Calculated band gap and electron affinity for films that contain phosphorus

Here are the band gap and electron affinity I got for 6 films that contain phosphorus. All values were calculated in GPAW 26.7.0 with r2SCAN+D3(BJ). The structures were not relaxed in these runs, as that had already been done with r2SCAN.

```
crystal         crystal structure   film  band gap (eV)  electron affinity (eV)
AlP(10-10)               wurtzite  6.7 Å          2.189                   3.807
AlGaInP3(010)                  Cm  7.9 Å          1.711                   4.016
AlGa2As2P(010)               Imm2  7.9 Å          1.414                   4.061
AlGaPN(11-20)                P3m1  8.7 Å          1.099                   4.093
BP(110)               zinc blende  6.4 Å          0.863                   5.098
Al3As2P(11-20)               P3m1  6.0 Å          0.640                   4.995
```

The electron affinity and the band gap tended to move in opposite directions: where the electron affinity was larger, the band gap was mostly smaller. One exception was BP(110): its electron affinity was larger than that of Al3As2P(11-20) (5.098 eV against 4.995 eV), yet its band gap was larger (0.863 eV against 0.640 eV). In terms of band gap, AlP(10-10) was at the top with 2.189 eV and Al3As2P(11-20) at the bottom with 0.640 eV.